Formation energy and mean nearest-neighbour distance of crystals of space group P4_2/mmc

The table below lists formation energy and mean nearest-neighbour distance for 9 crystals of space group P4_2/mmc, calculated with r2SCAN in VASP.

| crystal | formation energy (eV/atom) | mean nearest-neighbour distance (Å) |
|---|---|---|
| AgSbTe2 | 0.054 | 2.972 |
| LiAg2Sn | −0.099 | 2.794 |
| SnS | −0.131 | 2.684 |
| TlAuPd2 | −0.157 | 2.830 |
| MnAlCo2 | −0.346 | 2.453 |
| MnPtSb | −0.464 | 2.718 |
| MgAuPd2 | −0.484 | 2.719 |
| ZrH | −0.496 | 2.045 |
| KSrZrNbO6 | −3.228 | 2.175 |

Formation energy generally follows mean nearest-neighbour distance: crystals whose mean nearest-neighbour distance is larger mostly have a higher formation energy. MgAuPd2 and SnS do not fit this pattern. Mean nearest-neighbour distance is larger for MgAuPd2 (2.719 Å against 2.684 Å), while its formation energy is lower (−0.484 eV/atom against −0.131 eV/atom).